The table below lists the shear modulus, Poisson's ratio and longitudinal speed of sound of 9 crystals that contain antimony, as calculated with LDA in SIESTA 5.4.2.

| crystal | shear modulus (GPa) | Poisson's ratio | longitudinal speed of sound (km/s) |
|---|---|---|---|
| NbFeSb (half-Heusler) | 93.42 | 0.298 | 6.0 |
| Ca2MgSbN (P4/mmm) | 61.35 | 0.177 | 6.2 |
| Na2SbPN4 (I-4) | 49.60 | 0.279 | 6.2 |
| GeSb2O6 (P-31m) | 49.09 | 0.311 | 5.5 |
| Ga4SbP3 (Amm2) | 46.29 | 0.247 | 5.4 |
| GaSb (zinc blende) | 32.17 | 0.247 | 4.1 |
| AlSb (zinc blende) | 30.53 | 0.270 | 4.8 |
| InAlSb2 (P-4m2) | 26.67 | 0.283 | 4.1 |
| Mg3Sb (Cu3Au type) | 19.53 | 0.326 | 4.5 |

A general tendency may be observed here: the higher the shear modulus, the higher, as a rule, the longitudinal speed of sound. The tendency does not hold in every case. Compare NbFeSb and Na2SbPN4: the former has the higher shear modulus (93.42 GPa against 49.60 GPa), but its longitudinal speed of sound is lower (6.0 km/s against 6.2 km/s).